The table below lists the formation energy and lattice parameter a of 9 crystals with the Heusler structure that contain silver, as calculated with LDA in GPAW 26.7.0. It should be stated that the mean atomic mass follows from the formula alone and is not a calculated quantity.

| crystal | formation energy (eV/atom) | a (Å) | mean atomic mass (u) |
|---|---|---|---|
| Y2AgAu | -0.66 | 7.04 | 120.7 |
| ScInAg2 | -0.40 | 6.59 | 93.9 |
| ZrZnAg2 | -0.15 | 6.43 | 93.1 |
| ScGaAg2 | -0.37 | 6.42 | 82.6 |
| NbCo2Ag | 0.05 | 5.90 | 79.7 |
| MgZnAg2 | -0.18 | 6.29 | 76.4 |
| ScAlAg2 | -0.41 | 6.44 | 71.9 |
| Li2AgPd | -0.31 | 5.94 | 57.0 |
| Al2NiAg | -0.31 | 5.98 | 55.1 |

In general, the larger the lattice parameter a, the lower the formation energy, with some exceptions. The comparison of ZrZnAg2 with Li2AgPd runs against this tendency. Although the lattice parameter a of ZrZnAg2 is larger, at 6.43 Å compared with 5.94 Å, its formation energy of -0.15 eV/atom is higher than the -0.31 eV/atom of Li2AgPd.